We calculated mean nearest-neighbour distance and electron affinity for 19 films that contain aluminium. All values come from PBEsol calculations carried out in GPAW 26.7.0.

```
crystal           crystal structure    film  mean nearest-neighbour distance (Å)  electron affinity (eV)
AlGaBi2(11-20)                 P3m1   6.7 Å                                 2.73                    4.40
AlInTl2Se4(100)               I-42m   4.0 Å                                 2.66                    4.47
SrAl2GaAs(11-20)               P3m1   8.5 Å                                 2.66                    3.35
AlSb(110)               zinc blende  10.9 Å                                 2.65                    4.43
AlAuTe2(11-20)                  R3m   8.9 Å                                 2.60                    3.98
Al3BiAs2(100)                 I-4m2   4.2 Å                                 2.46                    3.64
GaAlAs2(11-20)                  R3m  16.1 Å                                 2.45                    4.29
Al2GaAs3(11-20)                P3m1   6.0 Å                                 2.45                    5.06
AlCdAsSe(11-20)                 R3m   4.1 Å                                 2.44                    3.56
AlIn2P3(100)                  I-4m2   4.1 Å                                 2.40                    3.77
Al6SbAs2P3(100)                  C2   6.0 Å                                 2.39                    5.19
AlInP2(010)                      Cm   8.0 Å                                 2.39                    3.79
Al2AsP(11-20)                  P3m1   9.8 Å                                 2.37                    4.00
AlInTeC(11-20)                  R3m   5.8 Å                                 2.16                    4.37
Al2TeC(11-20)                   R3m   7.3 Å                                 2.09                    3.94
Al2B3P5(010)                     Cm   5.1 Å                                 2.01                    4.95
Al5InN6(010)                   C2/m   8.9 Å                                 1.96                    4.24
Al4GeO8(001)                   C2/m  22.7 Å                                 1.80                    4.55
Al4SiO8(001)                   C2/m  14.8 Å                                 1.78                    4.02
```

Sorting the crystals by mean nearest-neighbour distance does not bring any clear order into their electron affinities. For SrAl2GaAs(11-20) and AlSb(110), the mean nearest-neighbour distance is nearly equal (2.66 Å against 2.65 Å), whereas the electron affinity differs markedly (3.35 eV against 4.43 eV). The largest electron affinity in the table belongs to Al6SbAs2P3(100) (5.19 eV), the smallest to SrAl2GaAs(11-20) (3.35 eV).